Computed distance to the site's neighbours, density of states near the Fermi level and change in volume per atom for antimony-doped crystals

This table gives the distance to the site's neighbours, density of states near the Fermi level and change in volume per atom of 10 antimony-doped crystals. All values were calculated with PBEsol using Quantum ESPRESSO 7.5.

| crystal | crystal structure | defect | mean distance to neighbours (Å) | DOS within 0.4 eV of the Fermi level (states/eV per atom) | change in volume (%) |
|---|---|---|---|---|---|
| Co2NiS4 | spinel | Sb-doped, cell of 28 atoms | 2.4645 | 0.5 | 5.8 |
| SiSn7 | P-43m | Sb-doped, cell of 32 atoms | 2.8956 | 0.1 | 2.3 |
| WSiC2 | P3m1 | Sb-doped, cell of 32 atoms | 2.2223 | 0.3 | 1.7 |
| IrRuO4 | P-42_1m | Sb-doped, cell of 24 atoms | 2.0175 | 0.5 | 1.9 |
| IrO2 | P4_2/mnm | Sb-doped, cell of 24 atoms | 2.0096 | 0.4 | 1.9 |
| SrAl2InAs | P3m1 | Sb-doped, cell of 30 atoms | 2.8342 | 0.4 | 1.5 |
| TiPt6Si2 | P-6 | Sb-doped, cell of 27 atoms | 2.7497 | 0.3 | 2.6 |
| Hf3Ru3As2P | P-6 | Sb-doped, cell of 27 atoms | 2.6867 | 0.5 | 1.8 |
| InN | rock salt | Sb-doped, cell of 32 atoms | 2.3369 | 0.1 | 1.6 |
| NiSi2 | fluorite | Sb-doped, cell of 24 atoms | 2.4616 | 0.3 | 4.2 |

The change in volume per atom ranges from 1.5 % for Sb-doped SrAl2InAs to 5.8 % for Sb-doped Co2NiS4. The change in volume per atom and the density of states near the Fermi level do not appear to be related in any clear way here.